For 8 crystals that contain nickel, the band gaps were calculated with LDA+U in VASP 6.6.1 and are given below. The crystal structures had been relaxed beforehand with PBEsol. The column for mean atomic mass is derived from the formula alone.

```
crystal      structure  band gap (eV)  mean atomic mass (u)
K2NiF6           Fm-3m            2.1                  27.9
Rb2NiF6          Fm-3m            2.2                  38.2
Cs2NiF6          Fm-3m            2.3                  48.7
Mg2Ni3O8        P6_3mc            0.4                  27.1
Ni2O3             R-3c            0.0                  33.1
GdNi5           P6/mmm            0.0                  75.1
DyNiSb    half-Heusler            0.0                 114.3
Ni2CuO4         spinel            0.0                  35.0
```

In the series K2NiF6 2.1 eV, Rb2NiF6 2.2 eV, Cs2NiF6 2.3 eV, one element moves down its group, and the band gap rises at each step. Sorting by band gap leaves the mean atomic mass without a recognizable pattern. The mean band gap is 2.2 eV for the 3 crystals that contain fluorine and 0.1 eV for all others.